The table below lists the in-plane Young's modulus, mean nearest-neighbour distance and band gap of 8 single layers that contain phosphorus, calculated with PBEsol in VASP 6.6.1.

| crystal | in-plane Young's modulus (N/m) | mean nearest-neighbour distance (Å) | band gap (eV) |
|---|---|---|---|
| InP | 19.8 | 2.660 | 0.00 |
| InBiPCl | 40.8 | 2.743 | 0.00 |
| AuP | 24.3 | 2.444 | 0.00 |
| BP | 136.2 | 1.848 | 0.87 |
| PbPTe3 | 16.2 | 2.581 | 1.02 |
| Zn2PI | 61.4 | 2.392 | 1.13 |
| Ga3P2N | 75.8 | 1.974 | 1.23 |
| CdPO3 | 68.9 | 1.718 | 1.50 |

Crystals with a larger mean nearest-neighbour distance mostly have a smaller band gap. Zn2PI and BP go against this: Zn2PI has a mean nearest-neighbour distance of 2.392 Å and BP one of 1.848 Å, but the band gap is 1.13 eV for Zn2PI and 0.87 eV for BP, so that of Zn2PI is larger.